This entry collects volume per atom, density, density of states near the Fermi level and Fermi velocity of 7 crystals that contain vanadium. We calculated everything with revPBE, using GPAW.

```
crystal,structure,volume per atom (Å³),density (g/cm³),DOS within 0.2 eV of the Fermi level (states/eV per atom),mean Fermi velocity (×10⁵ m/s)
VIr3,Cu3Au type,14.202,18.3,0.58,4.5
VFe,CsCl type,12.313,7.2,1.17,3.0
NbVC2,P-6m2,10.261,6.8,0.55,3.9
VN,rock salt,8.931,6.0,0.88,4.2
VB2,P6/mmm,7.993,5.0,0.43,4.7
VH,rock salt,7.824,5.5,0.82,2.8
VH2,fluorite,6.355,4.6,0.51,3.3
```

In most cases the crystal with the larger volume per atom also has the higher density. Compare VB2 with VH: volume per atom is 7.993 Å³ and 7.824 Å³, density is 5.0 g/cm³ and 5.5 g/cm³. So VB2 has the larger volume per atom but the lower density. The density follows from two numbers: mean atomic mass in u divided by volume per atom in Å³, times 1.6605 for g/cm³. VIr3 comes out with the largest volume per atom, 14.202 Å³. The smallest volume per atom belongs to VH2, at 6.355 Å³.